## The mean nearest-neighbour distance and surface energy of films with (110) faces

Using MACE and MACE-MPA-0, we calculated the mean nearest-neighbour distance and surface energy for 19 films with (110) faces, and the table shows the results.

| crystal | crystal structure | film | mean nearest-neighbour distance (Å) | surface energy (J/m²) |
|---|---|---|---|---|
| PbS(110) | rock salt | 12.5 Å | 2.79 | 0.2 |
| In2Ni3Bi2(110) | C2/m | 11.9 Å | 2.62 | 0.8 |
| Al5NiAg2(110) | Pmm2 | 4.7 Å | 2.62 | 0.7 |
| WSiGe(110) | I4mm | 13.9 Å | 2.58 | 1.5 |
| NiCu2Pt(110) | Pmm2 | 8.5 Å | 2.55 | 1.4 |
| FeNiPt2(110) | P4/mmm | 3.8 Å | 2.54 | 2.0 |
| VMn(110) | CsCl type | 6.1 Å | 2.47 | 2.6 |
| GaAs(110) | zinc blende | 6.0 Å | 2.46 | 0.6 |
| Cr2AlCo(110) | F-43m | 6.1 Å | 2.42 | 2.1 |
| MnFe2Si(110) | Heusler | 5.8 Å | 2.39 | 2.2 |
| Ni(110) | fcc | 3.7 Å | 2.37 | 2.4 |
| FeSi(110) | CsCl type | 9.7 Å | 2.36 | 1.7 |
| VNiSi(110) | half-Heusler | 7.8 Å | 2.33 | 1.9 |
| Mg3ZnO4(110) | P4/mmm | 6.4 Å | 2.12 | 0.7 |
| IrSnO4(110) | I4_1md | 6.9 Å | 1.99 | 1.2 |
| SrLi4N2(110) | I4_1/amd | 4.0 Å | 1.99 | 1.3 |
| AlN(110) | zinc blende | 7.8 Å | 1.86 | 2.2 |
| TiO2(110) | I4_1/amd | 5.3 Å | 1.83 | 0.9 |
| BSbO4(110) | I4_1/amd | 6.7 Å | 1.60 | 0.9 |

No crystal in the table exceeds the mean nearest-neighbour distance of PbS(110), at 2.79 Å, and none falls below that of BSbO4(110), at 1.60 Å. In this table, surface energy and mean nearest-neighbour distance show no clear connection.